Mean nearest-neighbour distance and work function of films with (110) faces

17 films with (110) faces with their mean nearest-neighbour distance and work function, calculated with PBEsol in GPAW.

| crystal | crystal structure | film | mean nearest-neighbour distance (Å) | work function (eV) |
|---|---|---|---|---|
| Sc2ZrN3(110) | – | 10 Å, Zr at the surface | 2.1513 | 2.929 |
| FePt(110) | P4/mmm | 3.8 Å | 2.5649 | 5.106 |
| Pd(110) | fcc | 12.3 Å | 2.6934 | 4.958 |
| Mn2AlW(110) | Heusler | 6.2 Å | 2.4930 | 4.887 |
| NiPdSi2(110) | P2_1/m | 8.6 Å | 2.2643 | 4.691 |
| Cr4AlTl(110) | – | 8 Å, Tl at the surface | 2.3379 | 4.654 |
| Cu(110) | fcc | 8.8 Å | 2.4677 | 4.464 |
| MgScGa(110) | half-Heusler | 6.8 Å | 2.7318 | 3.949 |
| CuRh2(110) | – | 8 Å, Cu at the surface | 2.5647 | 4.856 |
| NiCu(110) | P4/mmm | 7.0 Å | 2.4287 | 4.952 |
| BaB6(110) | Pm-3m | 12.0 Å | 1.9000 | 4.636 |
| Al4Co3Ru(110) | P4/mmm | 10.1 Å | 2.4414 | 4.930 |
| TiGa(110) | P4/mmm | 15.7 Å | 2.7654 | 4.099 |
| Li3Au(110) | Fm-3m | 8.8 Å | 2.6779 | 3.200 |
| MnAu2(110) | I4/mmm | 11.8 Å | 2.7367 | 4.870 |
| InFeCo2(110) | Heusler | 6.2 Å | 2.4787 | 4.654 |
| FeCo2Ge(110) | Heusler | 4.0 Å | 2.3670 | 4.742 |

The largest mean nearest-neighbour distance belongs to TiGa(110) at 2.7654 Å, the smallest mean nearest-neighbour distance to BaB6(110) at 1.9000 Å. In this table, mean nearest-neighbour distance does not follow work function in any clear way.